Below you will find 8 crystals with the rock-salt structure, together with their volume per atom and minimum direct gap. These numbers were calculated using VASP and PBE+D3(BJ).

```
crystal,volume per atom (Å³),minimum direct gap (eV)
CaO,13.68,4.012
CsI,57.25,3.978
BeO,5.90,8.716
BaTe,42.29,1.920
KH,21.81,3.440
CaTe,31.16,2.553
AlN,8.20,5.789
MgO,9.27,4.801
```

The volume per atom ranges from 5.90 Å³ for BeO up to 57.25 Å³ for CsI. The minimum direct gap and the volume per atom tend to move in opposite directions in this table, although not without exception.

Compared with CaTe, CsI has the larger minimum direct gap (3.978 eV against 2.553 eV), yet its volume per atom of 57.25 Å³ is larger than the 31.16 Å³ of CaTe. For BeO 5.90 Å³, MgO 9.27 Å³, CaO 13.68 Å³, where a single element moves down its group, the volume per atom rises steadily from one crystal to the next.